The table lists the lattice parameter a and maximum zone-centre phonon frequency without LO shift of 6 crystals of space group P4/mcc. All values were calculated with MACE-MPA-0 in MACE.

```
crystal    a (Å)  max. phonon at Γ, no LO shift (cm⁻¹)
Mn4CoP      5.38                                380.99
Sr2HfTiO6   5.66                                841.62
Sr2HfTaO6   5.75                                723.93
CoW4P       5.82                                271.91
Nb4VSi      6.24                                312.63
Nb4WSi      6.33                                293.19
```

Crystals with a higher maximum zone-centre phonon frequency without LO shift mostly have a smaller lattice parameter a. Sr2HfTiO6 and Mn4CoP break the tendency. With 841.62 cm⁻¹, the maximum zone-centre phonon frequency without LO shift of Sr2HfTiO6 is higher than the 380.99 cm⁻¹ of Mn4CoP. Its lattice parameter a, 5.66 Å, is larger than the 5.38 Å of Mn4CoP. For Sr2HfTiO6, the maximum zone-centre phonon frequency without LO shift is 841.62 cm⁻¹. No other crystal here reaches that. At the other end stands CoW4P, with 271.91 cm⁻¹.